**Band gap and surface energy for a set of films with (11-20) faces**

Calculations with r2SCAN in the unnamed plane-wave code provided the band gap and surface energy of 12 films with (11-20) faces, which are summarized in the table below.

| crystal | crystal structure | film | band gap (eV) | surface energy (J/m²) |
|---|---|---|---|---|
| LaY(11-20) | R3m | 5.5 Å | 0.000 | 0.96 |
| Ti2SeS(11-20) | P-6m2 | 9.8 Å | 0.000 | 1.07 |
| Ag(11-20) | P6_3/mmc | 4.3 Å | 0.000 | 1.10 |
| HfWN2(11-20) | P-6m2 | 8.8 Å | 0.000 | 2.65 |
| RuMo(11-20) | WC type | 8.2 Å | 0.000 | 2.73 |
| Si3C(11-20) | R3m | 4.9 Å | 0.000 | 1.20 |
| Cs4CdAsP(11-20) | R3m | 12.4 Å | 0.720 | 0.22 |
| Hg3TeS2(11-20) | P3m1 | 6.6 Å | 1.055 | 0.18 |
| Cd4TeS3(11-20) | R-3m | 3.9 Å | 1.429 | 0.40 |
| SrMg2As2(11-20) | P-3m1 | 4.4 Å | 1.783 | 0.79 |
| Zn5Te3S2(11-20) | R3m | 8.2 Å | 2.297 | 0.25 |
| TiO2(11-20) | P6_222 | 12.4 Å | 3.646 | 0.75 |

When the crystals are compared pairwise, the one with the larger band gap mostly has the lower surface energy. An exception is found in TiO2(11-20) and Hg3TeS2(11-20). The band gap is 3.646 eV for TiO2(11-20) and 1.055 eV for Hg3TeS2(11-20), so TiO2(11-20) has the larger band gap, while its surface energy, 0.75 J/m², is higher than that of Hg3TeS2(11-20), 0.18 J/m². Crystals that contain tellurium, of which there are 3, show a mean surface energy of 0.28 J/m², while the other crystals average 1.27 J/m².